Here we look at 9 phosphorus-doped crystals. For each one, the table gives the change in volume per atom, substitution energy and distance to the site's neighbours, calculated with MACE-MPA-0 using MACE 0.3.16.

| crystal | crystal structure | defect | change in volume (%) | substitution energy (eV) | mean distance to neighbours (Å) |
|---|---|---|---|---|---|
| Nb3Te | Pm-3n | P-doped, cell of 32 atoms | -1.778 | -0.610 | 2.90 |
| GaInAs2 | R3m | P-doped, cell of 28 atoms | -0.951 | -0.162 | 2.51 |
| MgTe | Cmc2_1 | P-doped, +1.5% biaxial strain in the (10-10) plane, cell of 32 atoms | -0.573 | 0.820 | 2.48 |
| GePb | zinc blende | P-doped, cell of 32 atoms | -0.544 | -0.241 | 2.69 |
| PbS | I4/mmm | P-doped, −0.5% biaxial strain in the (001) plane, cell of 32 atoms | -0.119 | 1.640 | 2.92 |
| CdS | wurtzite | P-doped, +0.75% biaxial strain in the (0001) plane, cell of 36 atoms | 0.207 | 1.365 | 2.50 |
| HfN | rock salt | P-doped, cell of 32 atoms | 2.363 | 2.527 | 2.41 |
| Ti5C2N3 | C2/m | P-doped, cell of 30 atoms | 2.852 | 1.186 | 2.30 |
| InCuO2 | R-3m | P-doped, cell of 28 atoms | 3.810 | 3.999 | 2.03 |

As a general tendency, the substitution energy is higher where the change in volume per atom is larger. The trend is not followed by P-doped Ti5C2N3 and P-doped PbS. The change in volume per atom of P-doped Ti5C2N3 is larger (2.852 %, against -0.119 % for P-doped PbS), while the substitution energy of P-doped Ti5C2N3, at 1.186 eV, is lower than the 1.640 eV of P-doped PbS. The largest change in volume per atom belongs to P-doped InCuO2 (3.810 %), and the smallest to P-doped Nb3Te (-1.778 %).